### Exercise on point defects in crystals that contain oxygen: gap between filled and empty levels and substitution energy

The table below lists the gap between filled and empty levels and substitution energy of 8 point defects in crystals that contain oxygen, all calculated with r2SCAN+D3(BJ)-ATM in the unnamed code.

```
crystal    crystal structure                      defect  gap between filled and empty levels (eV)  substitution energy (eV)
ZnGeO3                  Pnma  In-doped, cell of 40 atoms                                       0.0                       2.5
Na3VO4                 I-42m  Sn-doped, cell of 32 atoms                                       0.0                       7.3
SiO2                P4_2/mnm   B-doped, cell of 24 atoms                                       0.0                       5.5
Mg2ZnCdO4             P4/mmm   P-doped, cell of 32 atoms                                       0.0                       7.2
InGaZnO4                 R3m  Ir-doped, cell of 28 atoms                                       0.4                       6.1
MgWO4                   P2/c  Cu-doped, cell of 24 atoms                                       0.5                       5.4
LaVO4                 P2_1/c  Ta-doped, cell of 24 atoms                                       3.9                      -0.7
CaWO4                 I4_1/a  Mg-doped, cell of 24 atoms                                       4.3                       2.3
```

In most cases, the crystal with the higher substitution energy has the smaller gap between filled and empty levels. Ir-doped InGaZnO4 and In-doped ZnGeO3 go against this. The substitution energy is higher for Ir-doped InGaZnO4 (6.1 eV) than for In-doped ZnGeO3 (2.5 eV), whereas the gap between filled and empty levels of Ir-doped InGaZnO4, 0.4 eV, is larger than that of In-doped ZnGeO3, 0.0 eV. Among the crystals that contain zinc, 3 in number, the gap between filled and empty levels averages 0.1 eV. The other crystals average 1.7 eV. The defect energies are for neutral defects, with atoms exchanged with the pure elements.